**Bulk modulus, Debye temperature and lattice parameter c for a set of crystals with the wurtzite structure**

The table lists 7 crystals with the wurtzite structure with their bulk modulus, Debye temperature and lattice parameter c. We calculate all values with PW91 in GPAW.

| crystal | bulk modulus (GPa) | elastic Debye temperature (K) | c (Å) |
|---|---|---|---|
| CdTe | 36.2 | 157.76 | 7.633 |
| CdSe | 45.9 | 180.16 | 7.133 |
| HgO | 74.7 | 116.12 | 5.878 |
| InN | 125.4 | 377.36 | 5.775 |
| GaN | 185.2 | 600.81 | 5.290 |
| AlN | 196.5 | 924.56 | 5.024 |
| BN | 375.1 | 1896.84 | 4.220 |

The table shows a trend. The Debye temperature is usually higher in crystals whose bulk modulus is higher. CdTe has a bulk modulus of 36.2 GPa and a Debye temperature of 157.76 K. HgO has a higher bulk modulus, 74.7 GPa. Its Debye temperature, 116.12 K, is nonetheless lower. This pair goes against the trend. Go down the group in the series BN 1896.84 K, AlN 924.56 K, GaN 600.81 K, InN 377.36 K. The Debye temperature goes down step by step.